Runs with GLLB-SC in GPAW give the minimum direct gaps of 12 crystals that contain arsenic shown below. The geometries are those relaxed beforehand with r2SCAN. Unlike the other values, the mean atomic mass follows directly from the formula.

```
crystal,structure,mean atomic mass (u),minimum direct gap (eV)
Al4AsP3,Cm,34.47,2.8
CaBe2As2,P-3m1,41.59,2.4
Al3InAs2P2,Pmm2,50.94,2.3
Al3GaIn2As3P3,Cm,58.17,2.3
MgSiAs2,I-42d,50.56,2.2
AlInAsP,P3m1,61.92,2.2
Cd2As3I,C2/c,96.08,1.7
Ca2AsF,P-3m1,43.52,1.7
AlIn2As3,I-4m2,80.23,0.9
Ga7BAs8,Pm,68.64,0.8
AlGa2In2As5,Cm,77.07,0.7
AlIn2Sb2As,Imm2,95.84,0.4
```

Across the table, mean atomic masses and minimum direct gaps mostly move in opposite directions. Compare Al3GaIn2As3P3 with Ca2AsF: the mean atomic mass of Al3GaIn2As3P3 is higher at 58.17 u (against 43.52 u), but its minimum direct gap of 2.3 eV is larger than the 1.7 eV of Ca2AsF. The minimum direct gap of Cd2As3I, 1.7 eV, differs clearly from that of AlIn2Sb2As, 0.4 eV, although their mean atomic masses are close (96.08 u and 95.84 u). Splitting the table gives a mean minimum direct gap of 2.4 eV for the 4 crystals that contain phosphorus and 1.4 eV for the rest.